**Density and mean nearest-neighbour distance for elemental crystals**

The data set covers 9 elemental crystals. Their density and mean nearest-neighbour distance are computed values, from r2SCAN-L calculations run in VASP.

| crystal | structure | density (g/cm³) | mean nearest-neighbour distance (Å) |
|---|---|---|---|
| Li | hcp | 0.582 | 3.032 |
| Nb | bcc | 8.511 | 2.866 |
| Te | P3_121 | 5.783 | 2.825 |
| Mo | hcp | 9.870 | 2.754 |
| Ru | fcc | 12.139 | 2.694 |
| Ir | P4_2/mnm | 21.602 | 2.678 |
| Ge | P6_3/mmc | 5.138 | 2.475 |
| V | Pm-3n | 6.218 | 2.458 |
| C | diamond | 3.507 | 1.546 |

Sorting by density does not bring the values of mean nearest-neighbour distance into any recognisable order. At 21.602 g/cm³, the density of Ir is the highest in the table, whereas that of Li, at 0.582 g/cm³, is the lowest.